Calculated Poisson's ratio, elastic constant C44, formation energy and elastic constant C11 for crystals of two elements

We run PBEsol calculations in VASP on 11 crystals of two elements and collect their Poisson's ratio, elastic constant C44, formation energy and elastic constant C11 in the table below.

| crystal | Poisson's ratio | C44 (GPa) | formation energy (eV/atom) | C11 (GPa) |
|---|---|---|---|---|
| Nb3Os (Pm-3n) | 0.33 | 70.5 | −0.27 | 448.2 |
| BaB6 (Pm-3m) | 0.16 | 107.6 | −0.44 | 398.2 |
| MnSi (CsCl type) | 0.29 | 140.5 | −0.47 | 377.2 |
| HfRh3 (Cu3Au type) | 0.28 | 170.8 | −0.76 | 356.7 |
| OsSi (P2_13) | 0.34 | 158.6 | −0.41 | 275.4 |
| Nb3Al (Fm-3m) | 0.48 | 21.9 | −0.07 | 171.2 |
| InAu3 (Cu3Au type) | 0.44 | 23.1 | −0.11 | 159.2 |
| ZnS (zinc blende) | 0.31 | 48.4 | −0.82 | 106.4 |
| SrSi2 (P4_332) | 0.28 | 47.7 | −0.41 | 86.5 |
| HgSe (wurtzite) | 0.37 | 11.8 | −0.19 | 71.1 |
| GeS2 (I-42d) | 0.23 | 25.5 | −0.34 | 41.5 |

The table shows a clear tendency. Crystals whose formation energy is higher mostly have an elastic constant C44 that is lower. Take OsSi and ZnS. The formation energy of OsSi is higher, −0.41 eV/atom against −0.82 eV/atom, but its elastic constant C44, 158.6 GPa, is higher than that of ZnS, 48.4 GPa. Nb3Al has the highest formation energy in the table, −0.07 eV/atom, and ZnS has the lowest, −0.82 eV/atom.